Band gaps of crystals that contain indium from calculation

Using VASP with optB86b-vdW, the band gaps were calculated for 8 crystals that contain indium, and the table below presents them side by side. Before these calculations, the crystal structures had been relaxed with a different method, namely PBEsol. Unlike the other columns, the mean atomic mass is not computed from the calculations. It is fixed by the formula alone.

| crystal | structure | mean atomic mass (u) | band gap (eV) |
|---|---|---|---|
| Lu2InPd2 | P4/mbm | 135.52 | 0.00 |
| In2SbP | P3m1 | 95.59 | 0.00 |
| Y2GaInSe6 | P-6m2 | 83.62 | 0.00 |
| GaIn3As2P2 | P-4m2 | 78.25 | 0.17 |
| GaInAsN | P3m1 | 68.37 | 0.00 |
| GaInO3 | R-3 | 46.51 | 1.82 |
| YAlInN3 | P2_1 | 45.45 | 2.06 |
| Al2GaInP4 | R3m | 45.30 | 1.18 |

On the whole, the mean atomic mass and the band gap move in opposite directions: where the mean atomic mass is higher, the band gap is mostly smaller, with some exceptions. GaIn3As2P2 and GaInAsN run against this tendency. GaIn3As2P2 has the higher mean atomic mass (78.25 u against 68.37 u), while its band gap of 0.17 eV is larger than the 0.00 eV of GaInAsN. Although YAlInN3 and Al2GaInP4 hardly differ in mean atomic mass (45.45 u and 45.30 u), they are clearly apart in band gap, the values being 2.06 eV for YAlInN3 and 1.18 eV for Al2GaInP4. These calculations cannot tell us whether each of the crystals can be made, and some of them have so far existed only on paper.